Listed here are 10 crystals of space group Pmc2_1 that contain germanium together with their formation energy, lattice parameter b, lattice parameter a and density, which were computed with PBE using SIESTA.

```
crystal	formation energy (eV/atom)	b (Å)	a (Å)	density (g/cm³)
CoAgSiGe	-0.03	6.5473	3.48	7.2
PdIrGe2	-0.37	6.3304	3.68	11.2
PtIrGe2	-0.38	6.2736	3.74	13.4
NiPdGe2	-0.33	6.1379	3.54	8.4
NiPdSiGe	-0.39	6.1175	3.47	7.6
NiPtGe2	-0.34	6.0902	3.62	10.7
NiIrSiGe	-0.36	6.0548	3.43	10.2
NiPtSiGe	-0.40	6.0393	3.55	10.0
CoNiSiGe	-0.35	5.9288	3.22	7.1
Ni2SiGe	-0.35	5.7713	3.41	6.9
```

At one end of the range stands PtIrGe2, whose lattice parameter a of 3.74 Å is the largest in the table, and at the other end CoNiSiGe, with 3.22 Å. In general, a higher density goes along with a larger lattice parameter a in this set. NiIrSiGe and CoAgSiGe go against this: NiIrSiGe has the higher density of the two (10.2 g/cm³ against 7.2 g/cm³), yet its lattice parameter a is smaller (3.43 Å against 3.48 Å).